Calculated effective electron mass, formation energy and volume per atom of crystals that contain gallium

Each row gives effective electron mass, formation energy and volume per atom for one of 15 crystals that contain gallium. The values come from r2SCAN+D3(BJ)-ATM calculations in the unnamed code.

```
crystal                electron mass (mₑ)  formation energy (eV/atom)  volume per atom (Å³)
GaIn5N6 (P31m)                      0.040                      -0.213                  14.7
Ga2Tl2Se3S (P3m1)                   0.091                      -0.432                  27.0
Al5GaIn2As8 (I-4m2)                 0.140                      -0.517                  23.9
Zn3Ga3Sb2AsS3 (Cm)                  0.158                      -0.562                  23.0
Ga3In5Te2Se2S4 (P3m1)               0.179                      -0.611                  27.6
GaInSe2 (R3m)                       0.130                      -0.645                  27.1
GaIn3Se4 (Cm)                       0.130                      -0.653                  28.5
AlGaAg2S4 (I-4)                     0.217                      -0.823                  21.1
AlGaI6O18 (P3)                      0.802                      -0.859                  14.2
Sc3Al3Ga2In3BN12 (P3)               0.250                      -0.984                  12.2
CaGaAsO (P6_3mc)                    0.289                      -1.824                  18.6
AlGaCu2O4 (R-3m)                    0.573                      -1.904                  10.3
NaMgGaO3 (C2/c)                     0.353                      -2.122                  11.4
Ga2SiGeO7 (Cm)                      0.349                      -2.240                  10.9
LaGaO3 (R-3c)                       0.486                      -3.010                  11.7
```

Crystals with a larger volume per atom mostly have a smaller effective electron mass. Ga3In5Te2Se2S4 and GaIn5N6 go against this tendency. Ga3In5Te2Se2S4 has the larger volume per atom of the two (27.6 Å³ against 14.7 Å³). Yet its effective electron mass is larger: 0.179 mₑ against 0.040 mₑ. The volume per atom ranges from 10.3 Å³ for AlGaCu2O4 to 28.5 Å³ for GaIn3Se4.